Below are 8 point defects in crystals that contain nickel. Their maximum atomic spin moment and maximum gap near the Fermi level were computed at the PBEsol level with Quantum ESPRESSO.

| crystal | crystal structure | defect | max. spin moment of an atom (μB) | max. gap near the Fermi level (eV) |
|---|---|---|---|---|
| Ti2MnNiO6 | R3 | Ga-doped, cell of 40 atoms | 3.752 | 0.54 |
| TiNiO3 | R-3 | 12.5% Fe | 3.525 | 0.66 |
| Mg3NiF8 | P2/m | 6.25% O | 1.728 | 2.55 |
| NiPtF6 | R-3 | Ni vacancy, cell of 31 atoms | 1.648 | 0.72 |
| Sr2NiWO6 | I4/m | Mo-doped, cell of 40 atoms | 1.573 | 0.56 |
| Ni2SiO4 | spinel | 25% Ga | 1.521 | 0.33 |
| Cs2NiO2 | I4/mmm | Pt-doped, cell of 25 atoms | 1.185 | 0.99 |
| La2ZnNiO6 | R-3 | Zn vacancy, cell of 39 atoms | 0.140 | 0.80 |

For Ga-doped Ti2MnNiO6 the maximum atomic spin moment is 3.752 μB, the largest value in the table. For the Zn vacancy in La2ZnNiO6 it is 0.140 μB, the smallest value. Sorting by the maximum atomic spin moment does not put the maximum gap near the Fermi level in any clear order. The two quantities appear unrelated here.